We report the defect formation energy and gap between filled and empty levels of 10 point defects in crystals that contain oxygen, calculated at the PBEsol level with ABINIT.

\begin{tabular}{lrrrr}
\hline
crystal & crystal structure & defect & defect formation energy (eV) & gap between filled and empty levels (eV) \\
\hline
MgO & P4\_2/mnm & Mg vacancy, cell of 31 atoms & 8.915 & 0.0 \\
LiO & P-62m & Li vacancy (site 1 of 2), cell of 35 atoms & 3.218 & 0.0 \\
Cd2MoSiO7 & Cm & O vacancy (site 5 of 5), cell of 32 atoms & 4.165 & 1.1 \\
LiTaO3 & R3c & H interstitial, cell of 41 atoms & 1.216 & 0.0 \\
Mg2Al3GaO8 & Cm & O vacancy (site 8 of 8), cell of 27 atoms & 5.658 & 3.0 \\
SiO2 & P1 & O vacancy (site 1 of 8), cell of 23 atoms & 1.397 & 4.7 \\
AlInO3 & C2/m & Al-on-In antisite, cell of 30 atoms & -3.112 & 2.4 \\
Li2TaNbO6 & R-3 & Ta-on-Nb antisite, cell of 40 atoms & -0.661 & 2.9 \\
TaNbO5 & Amm2 & Nb interstitial, +1\% biaxial strain in the (001) plane, cell of 29 atoms & 1.374 & 0.0 \\
Al2O3 & C2/m & O vacancy (site 2 of 3), cell of 29 atoms & 6.290 & 3.6 \\
\hline
\end{tabular}

We see no systematic dependence of gap between filled and empty levels on defect formation energy here. The O vacancy in SiO2 and the Nb interstitial in TaNbO5 have nearly equal defect formation energies (1.397 eV and 1.374 eV) but clearly different gaps between filled and empty levels (4.7 eV and 0.0 eV). The highest defect formation energy in the table belongs to the Mg vacancy in MgO (8.915 eV), the lowest to the Al-on-In antisite in AlInO3 (-3.112 eV).

Defect energies are for neutral defects, with atoms exchanged with the pure elements.